# Distance to the site's neighbours and change in volume per atom across tin-doped crystals that contain oxygen

The table lists distance to the site's neighbours and change in volume per atom for 15 tin-doped crystals that contain oxygen, calculated at the PET-OMat-S level with UPET.

```json
[
  {"crystal": "Na3BiO4", "crystal structure": "P2/c", "defect": "Sn-doped, cell of 32 atoms", "mean distance to neighbours (Å)": 2.142, "change in volume (%)": -1.400},
  {"crystal": "MgZnO2", "crystal structure": "Cm", "defect": "Sn-doped, cell of 24 atoms", "mean distance to neighbours (Å)": 2.260, "change in volume (%)": 3.985},
  {"crystal": "LiTi2InO6", "crystal structure": "R3", "defect": "Sn-doped, cell of 40 atoms", "mean distance to neighbours (Å)": 2.113, "change in volume (%)": -1.053},
  {"crystal": "ScInO3", "crystal structure": "P6_3/mmc", "defect": "Sn-doped, cell of 30 atoms", "mean distance to neighbours (Å)": 2.186, "change in volume (%)": 0.333},
  {"crystal": "CsSbO3", "crystal structure": "cubic perovskite", "defect": "Sn-doped, cell of 40 atoms", "mean distance to neighbours (Å)": 2.184, "change in volume (%)": 0.593},
  {"crystal": "Na3CoO3", "crystal structure": "I-43m", "defect": "Sn-doped, cell of 28 atoms", "mean distance to neighbours (Å)": 2.022, "change in volume (%)": 0.455},
  {"crystal": "Al2SiO5", "crystal structure": "P-1", "defect": "Sn-doped, cell of 32 atoms", "mean distance to neighbours (Å)": 2.060, "change in volume (%)": 2.017},
  {"crystal": "NaLiNb2O6", "crystal structure": "R3", "defect": "Sn-doped, cell of 40 atoms", "mean distance to neighbours (Å)": 2.055, "change in volume (%)": 0.263},
  {"crystal": "BPO4", "crystal structure": "I-4", "defect": "Sn-doped, cell of 48 atoms", "mean distance to neighbours (Å)": 1.965, "change in volume (%)": 4.859},
  {"crystal": "LaBiO3", "crystal structure": "R3c", "defect": "Sn-doped, cell of 30 atoms", "mean distance to neighbours (Å)": 2.160, "change in volume (%)": -2.881},
  {"crystal": "TaCrO4", "crystal structure": "Cmmm", "defect": "Sn-doped, −3% biaxial strain in the (001) plane, cell of 24 atoms", "mean distance to neighbours (Å)": 2.060, "change in volume (%)": 0.637},
  {"crystal": "GaInO3", "crystal structure": "R32", "defect": "Sn-doped, cell of 40 atoms", "mean distance to neighbours (Å)": 2.124, "change in volume (%)": 0.045},
  {"crystal": "MgZnAl4O8", "crystal structure": "Cm", "defect": "Sn-doped, cell of 28 atoms", "mean distance to neighbours (Å)": 2.240, "change in volume (%)": 4.894},
  {"crystal": "Ba2TaBiO6", "crystal structure": "R-3", "defect": "Sn-doped, cell of 40 atoms", "mean distance to neighbours (Å)": 2.194, "change in volume (%)": -2.376},
  {"crystal": "YSc3O6", "crystal structure": "R3", "defect": "Sn-doped, cell of 40 atoms", "mean distance to neighbours (Å)": 2.118, "change in volume (%)": 1.103}
]
```

The change in volume per atom ranges from -2.881 % for Sn-doped LaBiO3 to 4.894 % for Sn-doped MgZnAl4O8. Change in volume per atom and distance to the site's neighbours show no clear relation in this table. Averaged over the 3 crystals that contain bismuth, the change in volume per atom is -2.219 %. The remaining crystals average 1.511 %.